Electron affinity and band gap of films that contain cadmium

Using the unnamed code with HSE06, we computed the electron affinity and band gap of 15 films that contain cadmium. The results are listed in the table. The atomic positions and cell shapes came from an earlier relaxation with PBEsol.

| crystal | crystal structure | film | electron affinity (eV) | band gap (eV) |
|---|---|---|---|---|
| Cd4Se3S(010) | Cm | 10.6 Å | 3.977 | 2.424 |
| Ca3CdO4(110) | P4/mmm | 11.9 Å | 1.650 | 3.247 |
| MgCd3Ge4N8(010) | – | 14 Å, Mg at the surface | 3.929 | 2.319 |
| SrCdSnH2(11-20) | P3m1 | 7.1 Å | 3.521 | 1.082 |
| Cd3HgGe4N8(010) | – | 14 Å, Hg at the surface | 4.398 | 2.088 |
| CdCu2SiTe4(100) | I-42m | 15.2 Å | 4.660 | 1.102 |
| MgZnCdP2(11-20) | – | 8 Å, Cd at the surface | 3.610 | 1.013 |
| Cd2H2BrClO2(11-20) | P3m1 | 7.4 Å | 3.694 | 4.223 |
| CdGeN2(010) | – | 14 Å, Cd at the surface | 4.286 | 2.185 |
| CdPbSeS(11-20) | R3m | 10.4 Å | 3.326 | 2.259 |
| Cd5TeSeS3(11-20) | R3m | 8.5 Å | 3.880 | 2.274 |
| CdO(10-10) | wurtzite | 15.7 Å | 5.195 | 1.175 |
| ZnCd3Ge4N8(010) | – | 14 Å, Zn at the surface | 4.595 | 2.245 |
| K2ZnCdBi2(11-20) | P-6m2 | 7.2 Å | 3.291 | 0.770 |
| CdHgTeS(11-20) | R3m | 6.5 Å | 4.046 | 1.792 |

Cd2H2BrClO2(11-20) had the largest band gap of all the crystals, 4.223 eV, whereas the band gap of K2ZnCdBi2(11-20) was the smallest, 0.770 eV. Within this set of crystals, electron affinity and band gap showed no clear connection. For CdPbSeS(11-20) and K2ZnCdBi2(11-20), the electron affinity was nearly equal, 3.326 eV against 3.291 eV, yet the band gap differed clearly, 2.259 eV against 0.770 eV.